# Table of density and volume per atom for crystals of the CsCl type

Below you find the density and volume per atom of 9 crystals of the CsCl type. None of these values were measured. They were calculated with PBE+D3 in GPAW. The column with the mean atomic mass needs no calculation. You can get it from the formula alone.

```
crystal	density (g/cm³)	mean atomic mass (u)	volume per atom (Å³)
ZnAg	9.19	86.62	15.65
LiHg	9.76	103.77	17.66
CsBr	4.17	106.41	42.34
LiPb	8.16	107.07	21.79
CdAg	9.65	110.14	18.94
CaHg	7.55	120.33	26.48
SrHg	7.74	144.11	30.91
BaHg	7.85	168.96	35.74
LuHg	13.15	187.78	23.71
```

The density is highest for LuHg. Its value is 13.15 g/cm³. The density is lowest for CsBr. Its value is 4.17 g/cm³. The volume per atom and the density tend to move in opposite directions. Where the volume per atom is larger, the density is usually lower. A few crystals may not follow this. Be careful with this trend. For LuHg, the volume per atom is 23.71 Å³ and the density is 13.15 g/cm³. For ZnAg, the volume per atom is 15.65 Å³ and the density is 9.19 g/cm³. Here the larger volume per atom comes with a density that is higher. The crystal LuHg has the larger volume per atom. Even so, it is the denser of the two. The reason is its heavier atoms. Their mean mass is 187.78 u, against 86.62 u for ZnAg. Density is mean atomic mass divided by volume per atom, so the heavier atoms decide it. Here is one more case that does not follow the tendency. It concerns BaHg and CaHg. BaHg has a larger volume per atom than CaHg (35.74 Å³ and 26.48 Å³). But BaHg has a higher density (7.85 g/cm³ and 7.55 g/cm³). Density depends on two things. One is the mean atomic mass. The other is the volume per atom. For BaHg, the volume per atom is larger than for CaHg. But the mean atomic mass is also larger, 168.96 u against 120.33 u. That larger mass is why BaHg is the denser crystal.